Table of elastic constant C11 and mean nearest-neighbour distance for crystals that contain carbon

Here I have collected elastic constant C11 and mean nearest-neighbour distance for 14 crystals that contain carbon. All values were calculated with SevenNet-0, using SevenNet. Calculations of this kind do not show whether all of these crystals can be made. Some of them exist only on paper.

| crystal | C11 (GPa) | mean nearest-neighbour distance (Å) |
|---|---|---|
| TiC (rock salt) | 553.8 | 2.168 |
| Hf4CN2 (I4/mmm) | 395.3 | 2.250 |
| ScTaC2 (R-3m) | 394.5 | 2.266 |
| Ta2SeC (P-6m2) | 352.2 | 2.397 |
| ZrSi3C4 (P3m1) | 332.2 | 1.915 |
| MoSiC2 (P-4m2) | 305.8 | 1.927 |
| Ti3Ta3Si2C4 (P3m1) | 305.1 | 2.243 |
| TiCrC (P3m1) | 263.7 | 2.029 |
| AlMo4P2C (P-3m1) | 253.9 | 2.343 |
| Si4GeSnC4 (P3m1) | 233.7 | 1.968 |
| Li2GaBC2 (P-6m2) | 210.3 | 1.980 |
| Si3GeSn2C4 (P3m1) | 204.3 | 2.057 |
| Zr4AlInC2 (P-6m2) | 171.9 | 2.514 |
| Si5Ge2PbC4 (P3m1) | 122.0 | 2.005 |

Elastic constant C11 and mean nearest-neighbour distance do not appear to be connected in any clear way here. Among the 3 crystals that contain germanium, the mean elastic constant C11 is 186.7 GPa, compared with 321.7 GPa for the remaining ones.